Using MS2 in VASP 6.6.1, we calculated the band gaps of 12 crystals of space group C2/m that contain oxygen, and the results are collected in the table below. Before any of these values were calculated, the structures were relaxed using r2SCAN. The mean atomic mass needs no calculation of this kind, as it follows from the formula alone.

| crystal | band gap (eV) | mean atomic mass (u) |
|---|---|---|
| V3MoO8 | 0.0 | 31 |
| Ba2PbBiO6 | 0.0 | 79 |
| V3WO8 | 0.0 | 39 |
| Sr2HfRuO6 | 0.0 | 55 |
| V3IrO8 | 0.0 | 39 |
| ZrHf2GeO8 | 2.7 | 54 |
| MoPb2O5 | 2.8 | 74 |
| ZrHf2TiO8 | 2.9 | 52 |
| WPb2O5 | 3.0 | 85 |
| Pb2SO5 | 3.2 | 66 |
| Y2Ti2O7 | 4.3 | 35 |
| Y2Si2O7 | 5.2 | 31 |

A similar mean atomic mass need not mean a similar band gap. Sr2HfRuO6 and ZrHf2GeO8 are all but level on mean atomic mass, at 55 u and 54 u, but their band gap comes to 0.0 eV and 2.7 eV respectively. Plotting the band gap against the mean atomic mass for these crystals would give a scatter with no clear trend.

Calculations of this type do not settle whether every crystal listed here can be made, and some of them are purely hypothetical.